The following volume per atom and band gap of 10 crystals of space group P3m1 come from calculations I ran in VASP with HSE06. Unlike the other columns, the mean atomic mass is fixed by the formula.

\begin{tabular}{lrrr}
\hline
crystal & volume per atom (Å³) & mean atomic mass (u) & band gap (eV) \\
\hline
AlSiCN & 10.332 & 20.3 & 4.4 \\
GaSiCN & 10.709 & 31.0 & 4.2 \\
InSiCN & 12.515 & 42.2 & 2.7 \\
Zn3Se2S & 22.077 & 64.4 & 2.5 \\
MgHgS2 & 24.337 & 72.3 & 1.8 \\
B2SbAs & 15.705 & 54.6 & 1.2 \\
Mn5HgSe2S4 & 24.520 & 63.5 & 1.2 \\
SiGe & 21.286 & 50.4 & 1.1 \\
SrGaSiH & 18.782 & 46.6 & 0.9 \\
Hg3Se2S & 28.391 & 132.0 & 0.0 \\
\hline
\end{tabular}

I see a general tendency for the band gap to decrease as the volume per atom increases. The tendency does not hold for MgHgS2 and SrGaSiH. Although MgHgS2 has the larger volume per atom, 24.337 Å³ compared with 18.782 Å³, its band gap of 1.8 eV is larger than the 0.9 eV of SrGaSiH. I see the same kind of exception when comparing Zn3Se2S with B2SbAs. The volume per atom of Zn3Se2S is larger, 22.077 Å³ against 15.705 Å³, yet the band gap of Zn3Se2S is larger, 2.5 eV against 1.2 eV for B2SbAs.